We calculated the formation energy, minimum optical phonon frequency, bulk modulus and shear modulus of 6 crystals of space group F-43m with r2SCAN, using the unnamed plane-wave code. The results are shown in the table below.

```
crystal   formation energy (eV/atom)  min. optical phonon at Γ (cm⁻¹)  bulk modulus (GPa)  shear modulus (GPa)
NbMnAlCo                      -0.272                              235               216.8                132.2
TiNiWMo                       -0.032                              146               227.4                 79.8
TiAgPtRu                      -0.243                              134               205.4                 37.6
CsLiCrO4                      -2.173                              -38                39.1                 14.7
CsLiMoO4                      -2.325                              -73                36.6                 13.7
CsLiWO4                       -2.420                              -73                36.9                 14.2
```

It helps to compare groups. Among the 3 crystals that contain oxygen, the minimum optical phonon frequency averages -61 cm⁻¹, whereas the remaining crystals average 172 cm⁻¹. There is a tendency in the table: where the minimum optical phonon frequency is higher, the shear modulus is usually higher as well. It is a tendency, not a strict law, so some crystals may not follow it.

Let us look at the signs in the table. A frequency with a minus sign is an imaginary frequency, and its presence means that this form of the structure is not stable. It is worth keeping in mind that these calculations do not show whether every crystal here can be made. Some are known only on paper.